All values below are calculated results, not measurements: surface energy and mean nearest-neighbour distance of 17 films that contain gold, obtained with PET-OMAD-S using UPET 0.3.1.

```
crystal           crystal structure    film  surface energy (J/m²)  mean nearest-neighbour distance (Å)
InAg2Au(11-20)                 P3m1   9.0 Å                    0.7                                 2.76
ScAuSn(110)            half-Heusler   9.1 Å                    1.4                                 2.72
Ga2Au(111)             antifluorite   3.5 Å                    0.6                                 2.56
AuSn4(001)                     Ccce   6.7 Å                    0.6                                 2.70
NiAu3(111)               Cu3Au type   9.2 Å                    1.2                                 2.72
In2AuSb3(010)                  Imm2  20.9 Å                    0.4                                 2.72
Cu2AuSn3(110)                  C2/m   8.2 Å                    0.9                                 2.60
AgAu(101)                    P4/mmm   9.4 Å                    1.0                                 2.85
GaAu(001)                      Pnma   9.5 Å                    1.0                                 2.58
InAuSe2(11-20)                  R3m   8.6 Å                    0.1                                 2.51
Cu2AuSn(001)                   Cmcm   4.4 Å                    0.9                                 2.61
AlAu2(110)                   I4/mmm   7.0 Å                    0.8                                 2.72
Au2Ge2Te5(11-20)              P-3m1   8.4 Å                    0.4                                 2.72
Hf2Au(001)                   I4/mmm   5.8 Å                    2.6                                 2.90
Al4CuAu(100)                   I422   6.2 Å                    1.2                                 2.50
AuRhPb4(100)                   I422   7.0 Å                    0.4                                 2.76
CuAu(110)                    P4/mmm  12.3 Å                    1.4                                 2.65
```

The mean nearest-neighbour distance of Hf2Au(001) is the largest in the set (2.90 Å), and that of Al4CuAu(100) is the smallest (2.50 Å). Sorted by surface energy, the mean nearest-neighbour distance values are scattered without a clear pattern.